For 8 crystals of three elements I ran SevenNet-l3i5 calculations in SevenNet 0.13.0. The table gives the resulting mean nearest-neighbour distance, elastic constant C33 and shear modulus.

```
crystal            mean nearest-neighbour distance (Å)  C33 (GPa)  shear modulus (GPa)
ZnSiO3 (R3c)                                     1.841        333                123.8
Al6AsN5 (P31m)                                   1.957        301                 79.2
MgSnO3 (R32)                                     2.067        241                 71.4
ScAuO2 (R-3m)                                    2.092        306                 35.1
NbWC (P3m1)                                      2.141        333                 72.2
AlGaS3 (R-3)                                     2.396        152                 27.5
NaBeAs (P6_3/mmc)                                2.529         49                 24.4
GaInAs2 (P3m1)                                   2.557         90                 24.6
```

A higher shear modulus tends to go with a higher elastic constant C33, though not in every case. Al6AsN5 and ScAuO2 go against this. Al6AsN5 has the higher shear modulus (79.2 GPa against 35.1 GPa), yet its elastic constant C33 is lower: 301 GPa against 306 GPa. 3 crystals contain arsenic. Their elastic constant C33 averages 147 GPa, against 273 GPa for the remaining ones.